## Density and volume per atom computed for crystals that contain zinc

For 6 crystals that contain zinc, the density and volume per atom were calculated at the PET-OMat-S level using UPET. The results are collected in the following table. Calculations of this kind do not show whether all of these crystals can be made. Some of them exist only on paper.

```
crystal             density (g/cm³)  volume per atom (Å³)
Y3ZnTlAs2P2 (Cmm2)            4.364                 31.64
ZnIn2SnP4 (Amm2)              4.489                 24.86
Zn2SeS (P-4m2)                4.589                 21.87
La2VZnO6 (P4/mmm)             6.599                 12.33
ZnCu5 (P-3m1)                 8.700                 12.19
VZn4N4 (P-43m)                5.675                 11.98
```

In general, the higher the density, the smaller the volume per atom, although the trend is not strict. The trend does not hold for every pair. La2VZnO6 has the higher density (6.599 g/cm³ against 5.675 g/cm³), yet its volume per atom is larger than that of VZn4N4 (12.33 Å³ against 11.98 Å³).

Density equals the mean atomic mass divided by the volume per atom. For La2VZnO6 the mean atomic mass is 49 u, for VZn4N4 it is 41 u. The heavier atoms of La2VZnO6 more than offset its larger volume per atom, which makes La2VZnO6 the denser crystal. The volume per atom is largest for Y3ZnTlAs2P2 and smallest for VZn4N4, at 31.64 Å³ and 11.98 Å³ respectively.